**Summary of band gap and volume per atom in crystals that contain lead**

This table covers 6 crystals that contain lead. Their band gap and volume per atom were calculated in VASP at the AM05+U level.

| crystal | band gap (eV) | volume per atom (Å³) |
|---|---|---|
| ZrTiPb2O6 (Pmm2) | 2.350 | 13.65 |
| SrTi2PbO6 (Pmm2) | 2.281 | 12.27 |
| BaTi2PbO6 (Pmm2) | 2.216 | 12.72 |
| ZrTiPb2O6 (P4/mmm) | 2.030 | 13.26 |
| Sr3PbO4 (Pm-3m) | 1.569 | 17.15 |
| Zn2Pb2SeS3 (P3m1) | 0.704 | 26.10 |

Broadly, a larger band gap goes with a smaller volume per atom in this set. ZrTiPb2O6 (Pmm2) runs against this trend: its band gap is larger than that of BaTi2PbO6 (2.350 eV against 2.216 eV), yet its volume per atom, at 13.65 Å³, is larger than the 12.72 Å³ of BaTi2PbO6. In this set, the volume per atom is largest for Zn2Pb2SeS3 (26.10 Å³) and smallest for SrTi2PbO6 (12.27 Å³).